### Computed ionisation energy, surface energy and band gap in films that contain indium

For 7 films that contain indium, the ionisation energy, surface energy and band gap were calculated with PBE in GPAW 26.7.0, and the results are collected in the table.

```
crystal            crystal structure    film  ionisation energy (eV)  surface energy (J/m²)  band gap (eV)
YScInN3(11-20)                  P3m1   6.7 Å                     3.8                    1.8            0.9
Ga2InBiAs2(11-20)               P3m1   6.4 Å                     4.7                    0.3            0.3
InAs(110)                zinc blende  19.6 Å                     4.8                    0.5            0.3
AlInSbP(11-20)                   R3m  10.8 Å                     5.0                    0.5            0.8
InCuSeS(11-20)                   R3m   4.0 Å                     5.5                    0.2            1.4
In2S3(0001)                     R-3c   6.0 Å                     5.9                    0.2            1.3
GaInS3(010)                       Cm   7.6 Å                     6.3                    0.1            1.7
```

Crystals with a higher ionisation energy tend to have a lower surface energy. The trend does not hold everywhere. Compared with Ga2InBiAs2(11-20), AlInSbP(11-20) has a higher ionisation energy (5.0 eV against 4.7 eV), but its surface energy is higher (0.5 J/m² against 0.3 J/m²).